# Densities of states near the Fermi level across a set of crystals of space group Pm-3n

Calculated values of densities of states near the Fermi level for 15 crystals of space group Pm-3n are collected in the table. The calculations used LDA (VWN) in FLEUR. All structures come from an earlier relaxation with PBEsol, a different method. Unlike the other columns, the mean atomic mass comes from the formula, not from the calculations.

| crystal | mean atomic mass (u) | DOS within 0.2 eV of the Fermi level (states/eV per atom) |
|---|---|---|
| V3Ir | 86.26 | 0.68 |
| Zr3Hg | 118.57 | 0.74 |
| Nb3Rh | 95.41 | 0.79 |
| Re3Ge | 157.81 | 0.93 |
| Zr3Tl | 119.51 | 0.96 |
| Zr3Au | 117.66 | 1.06 |
| V3Pt | 86.98 | 1.35 |
| Zr3Sn | 98.10 | 1.42 |
| V3Ni | 52.88 | 1.49 |
| Nb3Ga | 87.11 | 1.50 |
| V3Si | 45.23 | 1.50 |
| V3Sn | 67.88 | 1.51 |
| V3Ge | 56.36 | 1.51 |
| Mn3Ge | 59.36 | 1.57 |
| V3Ga | 55.64 | 1.89 |

In most cases, the density of states near the Fermi level is lower where the mean atomic mass is higher. Zr3Au runs against this: its mean atomic mass is higher than that of V3Ir (117.66 u against 86.26 u), yet its density of states near the Fermi level, 1.06 states/eV per atom, is higher than the 0.68 states/eV per atom of V3Ir. Of the crystals in the table, V3Ga has the highest density of states near the Fermi level, 1.89 states/eV per atom, and V3Ir the lowest density of states near the Fermi level, 0.68 states/eV per atom.